Calculated values of the electron affinity and band gap for 9 films with (010) faces are collected in the table. The calculations used PBE in GPAW 26.7.0.

| crystal | crystal structure | film | electron affinity (eV) | band gap (eV) |
|---|---|---|---|---|
| La2MgTiO6(010) | P2_1/c | 11.3 Å | 2.73 | 2.9 |
| TiSnPb2O6(010) | Amm2 | 16.0 Å | 3.26 | 2.1 |
| KCdCl3(010) | Pnma | 8.1 Å | 3.49 | 3.7 |
| SnPb2S3(010) | P2_1/m | 6.3 Å | 3.82 | 0.6 |
| Ga3AlAs4(010) | Cm | 8.2 Å | 3.97 | 1.1 |
| Zr2SnO6(010) | – | 8 Å, Sn at the surface | 4.15 | 1.7 |
| AgBiS(010) | Pnma | 6.6 Å | 4.30 | 0.5 |
| AlGa2As2P(010) | Imm2 | 6.0 Å | 4.76 | 0.3 |
| CoP2(010) | P2_1/c | 5.5 Å | 4.82 | 0.4 |

On the whole, the electron affinity is smaller where the band gap is larger. Compare Zr2SnO6(010) with SnPb2S3(010). The band gap of Zr2SnO6(010) is larger (1.7 eV against 0.6 eV), while its electron affinity is larger (4.15 eV against 3.82 eV). The 3 crystals that contain oxygen have a mean electron affinity of 3.38 eV. For the others, the mean is 4.19 eV. The electron affinity ranges from 2.73 eV for La2MgTiO6(010) to 4.82 eV for CoP2(010).